# Crystals of space group P-3m1 compared by c-axis phonon-limited electron mobility at 300 K, effective hole mass, c-axis phonon-limited hole mobility at 300 K and band gap

Calculated values of c-axis phonon-limited electron mobility at 300 K, effective hole mass, c-axis phonon-limited hole mobility at 300 K and band gap for 8 crystals of space group P-3m1 are collected in the table. The calculations used r2SCAN in VASP. Mobilities combine HSE06 bands (VASP) with GGA electron–phonon couplings (Quantum ESPRESSO).

\begin{tabular}{lrrrr}
\hline
crystal & c-axis phonon-limited electron mobility at 300 K (cm²/(V s)) & hole mass (mₑ) & c-axis phonon-limited hole mobility at 300 K (cm²/(V s)) & band gap (eV) \\
\hline
Ca3SeS2 & 71 & 0.535 & 14.96 & 2.58 \\
SrAg2Se2 & 338 & 0.303 & 30.57 & 0.97 \\
SrAl2C2 & 96 & 0.458 & 34.39 & 0.68 \\
SrZn2N2 & 753 & 0.282 & 36.61 & 0.94 \\
SrCa2Se3 & 61 & 0.441 & 37.02 & 2.54 \\
SrCa2As2 & 23 & 0.608 & 39.84 & 1.90 \\
CaAl2C2 & 70 & 0.472 & 51.45 & 1.11 \\
SrCa2Sb2 & 30 & 0.499 & 74.89 & 1.54 \\
\hline
\end{tabular}

- Of the crystals in the table, SrCa2As2 has the largest effective hole mass, 0.608 mₑ, and SrZn2N2 the smallest effective hole mass, 0.282 mₑ.
- On the whole, the crystals with a higher c-axis phonon-limited electron mobility at 300 K are those with a smaller effective hole mass, with some exceptions.
- Compare Ca3SeS2 with SrCa2Se3: Ca3SeS2 has the higher c-axis phonon-limited electron mobility at 300 K, 71 cm²/(V s) against 61 cm²/(V s), and still its effective hole mass (0.535 mₑ) is larger than that of SrCa2Se3 (0.441 mₑ).
- For the 5 crystals that contain calcium, the mean effective hole mass comes to 0.511 mₑ. The other crystals give a mean of 0.348 mₑ.